The table below covers 13 crystals of four elements. For each one it gives the transverse speed of sound and elastic constant C11 as I computed them with PET-MAD-S 1.6 in UPET.

```
crystal     structure  transverse speed of sound (km/s)  C11 (GPa)
VWCN             P3m1                               3.3        419
Nb2VCN2        I4/mmm                               3.8        423
LaSc2S4I       P4/mmm                               1.6         78
Zn4TeSe2S        P3m1                               2.4         98
Na2Ag2TeSe       P4mm                               1.6         64
MgCdHgS3         P3m1                               1.8         83
Ga2InB2As5      I-4m2                               3.1        153
K2Mg2SbP         P4mm                               2.7         69
ScAl2GaN4        R-3m                               5.8        513
ZrTi2Nb2N5        R3m                               3.8        356
Ti4VC2N3          R3m                               5.5        457
V2SiS2N2        P-6m2                               5.5        400
ZnCd3Te3Se        R3m                               1.6         64
```

Crystals with a higher elastic constant C11 mostly have a higher transverse speed of sound as well, though not in every case. One case that doesn't fit is Nb2VCN2 compared with V2SiS2N2. The elastic constant C11 of Nb2VCN2 is 423 GPa and that of V2SiS2N2 is 400 GPa, but the transverse speed of sound of Nb2VCN2 (3.8 km/s) is lower than the 5.5 km/s of V2SiS2N2. The mean elastic constant C11 is 428 GPa among the 6 crystals that contain nitrogen, against 87 GPa among those that don't.